## Crystals of space group P3m1 that contain oxygen: volume per atom, minimum direct gap and formation energy

The table below lists the volume per atom, minimum direct gap and formation energy of 12 crystals of space group P3m1 that contain oxygen, as calculated with LDA in CP2K 2026.2.

```
crystal    volume per atom (Å³)  minimum direct gap (eV)  formation energy (eV/atom)
MgZn2CdO4                 12.57                     0.51                       -1.75
CaZn2CdO4                 13.81                     0.78                       -1.79
Mg2ZnCdO4                 12.65                     0.84                       -2.02
ScInO3                    11.38                     2.28                       -2.76
LaAlO3                    12.78                     2.64                       -3.00
Si3SnO8                   18.96                     3.59                       -2.49
LaScO3                    13.26                     3.76                       -3.63
LaYO3                     14.35                     4.32                       -3.74
TiSi3O8                   18.31                     4.39                       -3.00
ZrSi3O8                   19.49                     4.61                       -3.01
Si3CO8                    14.87                     5.33                       -2.37
Si3GeO8                   17.48                     5.47                       -2.65
```

A larger volume per atom is usually accompanied by a larger minimum direct gap in this table. Not every pair follows the trend. Si3SnO8, whose volume per atom is larger than that of Si3CO8 (18.96 Å³ versus 14.87 Å³), has a minimum direct gap of 3.59 eV, which is smaller than the 5.33 eV found for Si3CO8.

The volume per atom ranges from 11.38 Å³ for ScInO3 to 19.49 Å³ for ZrSi3O8. The 5 crystals that contain silicon have a mean volume per atom of 17.82 Å³, compared with 12.97 Å³ for the others. MgZn2CdO4 and LaAlO3 have nearly the same volume per atom, 12.57 Å³ and 12.78 Å³, yet their minimum direct gaps differ clearly, at 0.51 eV and 2.64 eV.